### Worked example with crystals of the CdI2 type: mean nearest-neighbour distance and band gap

Below you will find 7 crystals of the CdI2 type. Their mean nearest-neighbour distance and band gap were calculated with r2SCAN+D3(BJ)-ATM, and the unnamed code was the program used.

| crystal | mean nearest-neighbour distance (Å) | band gap (eV) |
|---|---|---|
| RuSe2 | 2.48 | 0.00 |
| ZrSe2 | 2.69 | 0.65 |
| HfSe2 | 2.67 | 0.83 |
| PtS2 | 2.39 | 0.88 |
| SnSe2 | 2.71 | 0.96 |
| HfS2 | 2.54 | 1.39 |
| SnS2 | 2.57 | 1.80 |

The largest mean nearest-neighbour distance belongs to SnSe2, at 2.71 Å. At the other end sits PtS2, whose mean nearest-neighbour distance of 2.39 Å is the smallest in the table. Within this table, knowing the mean nearest-neighbour distance of a crystal does not help to predict its band gap in any clear way.